### Calculated minimum optical phonon frequency and Poisson's ratio for crystals of four elements

The table below lists the minimum optical phonon frequency and Poisson's ratio of 14 crystals of four elements, calculated with SevenNet-0 in SevenNet 0.13.0.

```
crystal	min. optical phonon at Γ (cm⁻¹)	Poisson's ratio
Li8GePbO8 (Amm2)	80.59	0.2767
SiGeSn2O8 (C2/m)	117.11	0.2858
Ca2VFeO6 (P4/mmm)	-216.58	0.2880
LaGa2BiO6 (P4/mmm)	-183.99	0.2988
Hf2SiSnO8 (Pmmm)	-183.22	0.3165
ScAl2RuO6 (R3)	153.80	0.3228
Al3InSb2P2 (R3m)	38.69	0.3284
Hf2TiNbO8 (Pmmm)	-114.95	0.3331
VW2MoC4 (Pmm2)	94.22	0.3353
Al2In2BiAs3 (R3m)	30.27	0.3486
Ba2CoReO6 (Fm-3m)	98.42	0.3594
TiW2CN2 (P-6m2)	82.78	0.3976
NiPtIr2Ge4 (Pm)	44.99	0.3977
CaHgC2O6 (R-3)	79.60	0.4130
```

Within this table, minimum optical phonon frequency cannot be predicted from Poisson's ratio in any evident way. For the phonon frequencies in the table, the convention is followed that imaginary values are given as negative. An imaginary frequency shows that this form of the structure is not stable.